**Calculated surface energy, maximum atomic spin moment and density of states near the Fermi level for films that contain silicon**

Listed here are the surface energy, maximum atomic spin moment and density of states near the Fermi level of 11 films that contain silicon. All values were obtained from PBEsol calculations run in Quantum ESPRESSO.

| crystal | crystal structure | film | surface energy (J/m²) | max. spin moment of an atom (μB) | DOS within 0.2 eV of the Fermi level (states/eV per atom) |
|---|---|---|---|---|---|
| CrRu2Si(110) | Heusler | 8.3 Å | 2.654 | 2.1 | 0.950 |
| ZrCoNiSi2(100) | I-4m2 | 5.6 Å | 2.640 | 0.2 | 0.969 |
| FeMoSi2(001) | P2_1 | 4.7 Å | 2.612 | 1.9 | 0.893 |
| VMo2Si5Ge(010) | Cm | 9.0 Å | 2.290 | 0.7 | 0.629 |
| Co3Si(0001) | P6_3/mmc | 5.9 Å | 2.191 | 1.4 | 1.235 |
| LaMn2Si2(101) | I4/mmm | 3.7 Å | 2.001 | 2.8 | 0.850 |
| ZrTiCoSi2(100) | I-4m2 | 7.5 Å | 1.985 | 0.4 | 0.745 |
| HfCoSi(110) | half-Heusler | 8.1 Å | 1.917 | 0.0 | 0.743 |
| LaMnSi2(001) | Cmcm | 4.0 Å | 1.589 | 2.9 | 0.689 |
| CoSi(110) | CsCl type | 9.7 Å | 1.152 | 0.5 | 0.668 |
| MnSiSb2(11-20) | P3m1 | 4.0 Å | 0.569 | 4.2 | 0.280 |

No consistent tendency linking density of states near the Fermi level to maximum atomic spin moment can be made out from these data.